A table of crystals that contain tin with their density and mean nearest-neighbour distance

We start from a table of 16 crystals that contain tin. The columns give the density and mean nearest-neighbour distance, which were obtained from r2SCAN+rVV10+SOC calculations run in the unnamed code. Note the difference in kind here: the mean atomic mass comes from the formula alone, not from the calculations.

```
crystal              mean atomic mass (u)  density (g/cm³)  mean nearest-neighbour distance (Å)
Ni5AuSn6 (R-3)                     100.22             9.44                               2.5426
AgAu2Sn (P-6m2)                    155.13            12.18                               2.7557
Si4SnC5 (R3m)                       29.11             4.25                               1.8959
Zr10CuAuSn6 (P-31m)                104.72             8.19                               2.8581
ZnSnSe2 (P-6m2)                     85.51             4.67                               2.5439
CaSnO3 (R-3)                        41.36             5.18                               2.0967
Zr5CuSn3 (P6_3/mcm)                 97.31             7.73                               2.8275
Si2Sn3C3 (P3m1)                     56.04             5.45                               2.0967
Si3Sn (P3m1)                        50.74             3.61                               2.4176
ZnSnS2 (P-6m2)                      62.05             3.76                               2.4119
Zr5AuSn3 (P6_3/mcm)                112.14             8.62                               2.8986
ZnSnTe2 (P-6m2)                    109.82             4.89                               2.7353
Si6GeSn (P3m1)                      44.98             3.41                               2.3920
Si2Ge3Sn3 (P3m1)                    78.77             5.01                               2.4986
Sn3TeSe5 (R3)                       97.62             5.90                               2.7326
Cu2AgSn (P-6m2)                     88.42             8.42                               2.5266
```

In most rows, the mean nearest-neighbour distance is larger when the mean atomic mass is higher. This is a tendency rather than a strict rule. An exception appears with Ni5AuSn6 and Zr5CuSn3. Although Ni5AuSn6 has the higher mean atomic mass (100.22 u against 97.31 u), its mean nearest-neighbour distance of 2.5426 Å is smaller than the 2.8275 Å of Zr5CuSn3. The mean nearest-neighbour distance ranges from 1.8959 Å for Si4SnC5 up to 2.8986 Å for Zr5AuSn3.